The table gives formation energy, density, mean nearest-neighbour distance and band gap of 12 crystals of space group I2_12_12_1. These are calculated values, obtained with r2SCAN in VASP 6.6.1.

| crystal | formation energy (eV/atom) | density (g/cm³) | mean nearest-neighbour distance (Å) | band gap (eV) |
|---|---|---|---|---|
| AlAgSeS | -0.8283 | 4.484 | 2.37 | 2.1 |
| CaSiAsP | -0.7399 | 3.154 | 2.43 | 1.5 |
| GaAgSeS | -0.5852 | 5.197 | 2.39 | 1.2 |
| Sr2Au3PdGe4 | -0.5748 | 9.185 | 2.73 | 0.0 |
| InAgSeS | -0.5541 | 5.287 | 2.53 | 0.6 |
| InAgTeS | -0.4478 | 5.487 | 2.60 | 0.7 |
| Ga3CuAsPTe2 | -0.3902 | 5.420 | 2.46 | 0.5 |
| MgGeAsP | -0.3782 | 3.621 | 2.42 | 1.6 |
| ZnSiAsP | -0.3333 | 4.114 | 2.32 | 1.4 |
| CdSnAsP | -0.1820 | 5.202 | 2.57 | 0.4 |
| PtSeS | 0.1064 | 8.018 | 2.33 | 0.0 |
| BeSnTeC | 0.4332 | 5.712 | 2.16 | 0.0 |

Sr2Au3PdGe4 has the highest density in the table, at 9.185 g/cm³. CaSiAsP has the lowest, at 3.154 g/cm³. The trend is negative. Crystals whose density is higher usually show a smaller band gap. An exception: InAgTeS has a higher density than CdSnAsP (5.487 g/cm³, 5.202 g/cm³), but a larger band gap (0.7 eV, 0.4 eV). The same kind of exception occurs for AlAgSeS and CaSiAsP. AlAgSeS has the higher density, 4.484 g/cm³ compared with 3.154 g/cm³. Its band gap, however, is larger, 2.1 eV compared with 1.5 eV. Going down the group, with all else fixed, the density grows steadily: AlAgSeS 4.484 g/cm³, GaAgSeS 5.197 g/cm³, InAgSeS 5.287 g/cm³. For crystals that contain phosphorus (5 of them), the average density is 4.302 g/cm³. For the others it is 6.196 g/cm³.